Using PBE+D3 in CP2K, we calculated the minimum direct gaps of 16 crystals that contain aluminium, and the results are listed below. The geometries come from an earlier relaxation with PBE. The mean atomic mass is not a calculated result. It follows directly from the formula.

```
crystal             minimum direct gap (eV)  mean atomic mass (u)
Al2Ga2InSb5 (Imm2)                     0.19                  91.7
AlGa2SbP2 (I-4m2)                      0.45                  58.4
AlB2N3 (R32)                           0.87                  15.1
Al4B3P7 (Cm)                           0.94                  25.5
Al2B3PN4 (Imm2)                        1.08                  17.3
AlBP2 (P3m1)                           1.25                  24.9
Sr2AlSbO6 (Fm-3m)                      1.61                  42.0
GaAlP2 (Cm)                            1.68                  39.7
Al2GaP3 (Cm)                           1.75                  36.1
Al2InN3 (Cm)                           1.83                  35.1
Al2CdTe4 (I-4)                         1.84                  96.7
MgAl4SnO8 (F-43m)                      2.02                  27.1
AlGaO3 (R-3c)                          2.83                  28.9
AlN (zinc blende)                      4.24                  20.5
AlPO4 (P2_1)                           5.42                  20.3
Al2O3 (R-3c)                           5.83                  20.4
```

For these crystals, minimum direct gap and mean atomic mass do not follow each other in any clear way. Al2InN3 and Al2CdTe4 have nearly the same minimum direct gap (1.83 eV and 1.84 eV), but their mean atomic mass differs clearly: 35.1 u against 96.7 u.